The table below gives the minimum optical phonon frequency, formation energy and elastic constant C33 of 11 crystals that contain zinc, which I calculated with MACE-MPA-0 in MACE.

| crystal | structure | min. optical phonon at Γ (cm⁻¹) | formation energy (eV/atom) | C33 (GPa) |
|---|---|---|---|---|
| Zn3SiSe | P3m1 | 19.16 | -0.008 | 17 |
| Mn6ZnAlC2 | P4/mmm | 119.73 | -0.171 | 279 |
| LiZn3SbO6 | R-3c | 59.31 | -1.541 | 184 |
| Ti2Zn | P6_3/mmc | 61.83 | -0.125 | 194 |
| Zn4HgSe2S3 | R3m | 26.00 | -0.621 | 114 |
| ZnAl4Ni | I422 | 124.53 | -0.217 | 194 |
| ZnSiTe3 | R3c | 29.87 | 0.002 | 63 |
| Li6ZnCd | R-3m | 57.77 | -0.141 | 48 |
| LiZn3B | P6/mmm | 32.53 | 0.238 | 120 |
| MgZn4SeS4 | R3m | 43.30 | -0.905 | 119 |
| CaZnO2 | R3m | 91.41 | -2.173 | 153 |

On the whole, the elastic constant C33 rises with the minimum optical phonon frequency, though not for every pair. Li6ZnCd and Zn4HgSe2S3 go against this: Li6ZnCd has the higher minimum optical phonon frequency of the two (57.77 cm⁻¹ against 26.00 cm⁻¹), yet its elastic constant C33 is lower (48 GPa against 114 GPa). I find the largest value of elastic constant C33 for Mn6ZnAlC2, 279 GPa, and the smallest for Zn3SiSe, 17 GPa. Taking only the 3 crystals that contain selenium, the mean elastic constant C33 is 83 GPa, compared with 154 GPa for all other entries. Some of these crystals exist only on paper, and calculations of this kind do not show which of them can be made.